Comparing band gaps across crystals that contain hafnium

For 13 crystals that contain hafnium, we worked out the band gaps. The method was HSE06, and the program was the unnamed code. The table shows the values. The relaxation of the structures was done beforehand, with PBEsol. We did not calculate the mean atomic mass. It comes directly from the formula of each crystal.

```
crystal,band gap (eV),mean atomic mass (u)
ZrHfN2 (R3m),0.0,74
BaSrHf2O6 (Amm2),4.4,68
HfWO5 (Pmc2_1),1.9,63
HfWO5 (I4mm),3.0,63
KLaHf2O6 (P4/mmm),5.0,63
Hf2TiGeO8 (C222),4.6,50
MgHfO3 (R3c),6.9,50
Zr3HfO8 (P-42m),5.8,48
HfTi3S8 (Cm),0.9,48
BaHfAl2O6 (P4/mmm),3.5,47
HfSi4PbN8 (Pm),2.2,44
HfTiNbVO8 (Pmmm),0.0,42
HfTi2GeO8 (Pm),4.9,40
```

The 10 crystals that contain oxygen have a mean band gap of 4.0 eV. For the rest, the mean is 1.0 eV. The mean atomic mass does not tell us much about the band gap in this table. There is no clear pattern.